Listed below are 13 crystals that contain mercury together with their volume per atom and formation energy. All values were calculated with PBE using VASP.

```
crystal               structure  volume per atom (Å³)  formation energy (eV/atom)
HgCdTe2                     R3m                  36.6                      -0.309
Hg4Te3Se                     Cm                  35.4                      -0.158
Zn2Cd3HgTe6                  Cm                  34.0                      -0.392
Cd5HgTe6                   C2/m                  30.2                      -0.247
LiHgCl3        cubic perovskite                  29.7                      -0.769
NaHg                       Cmcm                  26.5                      -0.259
Zn4Hg4TeSe3S4              P3m1                  25.9                      -0.399
Hg4CBr4                  I4/mmm                  23.5                       0.297
Zn5Hg2SeS6                  R3m                  22.4                      -0.567
Zn4HgS5                   I-4m2                  21.4                      -0.656
DyCoHg3                   Pm-3m                  21.3                      -0.076
Zn5HgO6                    P3m1                  13.2                      -1.199
Ni3HgC                    Pm-3m                  11.7                       0.092
```

Among the listed crystals, the formation energy is highest for Hg4CBr4, at 0.297 eV/atom, and lowest for Zn5HgO6, at -1.199 eV/atom. No clear relation between volume per atom and formation energy is seen in this table. Averaged over the 5 crystals that contain zinc, the formation energy is -0.643 eV/atom. For the remaining crystals, the average is -0.179 eV/atom.